Crystals of space group P3m1 that contain sulfur: calculated density and Debye temperature

The table below lists the density and Debye temperature of 16 crystals of space group P3m1 that contain sulfur, all calculated with PET-OMAD-S in UPET.

```
crystal	density (g/cm³)	elastic Debye temperature (K)
Mg3CdTeS3	3.333	241
Mg3Cd3Se5S	4.363	198
Be5CdTe3S3	4.523	329
Zn6Cd2SeS7	4.569	294
BeCdSeS	4.681	285
ZnCd2S3	4.683	249
Zn3TeS2	4.880	292
ZnCd5SeS5	4.926	221
Cd2SeS	5.281	192
Zn2CdHgS4	5.394	245
Zn2CdHgSe2S2	5.846	219
Cd2HgTeS2	6.145	165
ZnHgS2	6.203	225
CdHgSeS	6.593	164
Pb4TeSe2S	6.610	124
CdHg5Te3S3	7.410	145
```

On the whole, crystals with a higher density tend to have a lower Debye temperature, although the trend is not without exceptions. A counterexample is Zn3TeS2, whose density (4.880 g/cm³) is higher than that of Mg3Cd3Se5S (4.363 g/cm³) but whose Debye temperature (292 K) is higher than the value for Mg3Cd3Se5S (198 K). The highest Debye temperature in the table belongs to Be5CdTe3S3, at 329 K, while Pb4TeSe2S has the lowest, at 124 K.